## Computed band gap and effective hole mass of selected crystals of four elements

For 6 crystals of four elements, the band gap and effective hole mass were calculated with VASP 6.6.1 at the LAK level. The results are given in the table. Structural relaxation had been performed with PBE before the calculations reported here.

| crystal | structure | band gap (eV) | hole mass (mₑ) |
|---|---|---|---|
| AlGaSnO5 | P2/m | 2.941 | 3.9 |
| Al2BAsN4 | Pm | 1.720 | 1.3 |
| Al2CuAuO4 | P-6m2 | 1.506 | 0.6 |
| Sc2Al3InN6 | C2/m | 2.848 | 0.5 |
| Ge2Sn2Te3Se | Cm | 0.417 | 0.2 |
| Al4GaIn2Sb7 | Imm2 | 0.935 | 0.1 |

A larger effective hole mass is, in most cases, accompanied by a larger band gap. Not every pair fits. For Al2BAsN4 the effective hole mass is 1.3 mₑ and the band gap is 1.720 eV. For Sc2Al3InN6 they are 0.5 mₑ and 2.848 eV. The band gap of Al2BAsN4 is smaller, although its effective hole mass is larger. The largest band gap in the table is found for AlGaSnO5 (2.941 eV), and the smallest for Ge2Sn2Te3Se (0.417 eV).